The table holds calculated density, volume per atom and band gap of 10 crystals of space group I-42m. Method: PBE. Program: GPAW. No calculation is needed for the mean atomic mass. The formula gives it.

| crystal | density (g/cm³) | volume per atom (Å³) | band gap (eV) | mean atomic mass (u) |
|---|---|---|---|---|
| Ag2HgSiTe4 | 6.1 | 32.3 | 0.000 | 119.4 |
| CdAu2GeSe4 | 6.9 | 27.1 | 0.000 | 111.9 |
| ZnCdHg2Te4 | 6.6 | 34.5 | 0.000 | 136.2 |
| Cu2HgSiTe4 | 6.2 | 28.8 | 0.000 | 108.3 |
| Au2HgSiTe4 | 7.4 | 31.9 | 0.000 | 141.6 |
| Si7Ge | 2.7 | 20.9 | 0.516 | 33.7 |
| MnAl2Te4 | 4.6 | 32.0 | 0.748 | 88.5 |
| Mg2GaCuS4 | 3.0 | 21.2 | 1.467 | 38.8 |
| BaLi2SnSe4 | 4.4 | 27.8 | 1.613 | 73.2 |
| NaLaZr2O6 | 5.3 | 13.7 | 3.674 | 44.0 |

4 crystals contain mercury. Their mean band gap is 0.000 eV. For the others it is 1.336 eV. Crystals with a higher mean atomic mass mostly have a smaller band gap. BaLi2SnSe4 and Si7Ge break the trend. The mean atomic mass is higher for BaLi2SnSe4 (73.2 u) than for Si7Ge (33.7 u). The band gap is larger for BaLi2SnSe4 (1.613 eV) than for Si7Ge (0.516 eV).

The volumes here come from PBE. They are usually slightly larger than measured, and the densities slightly lower.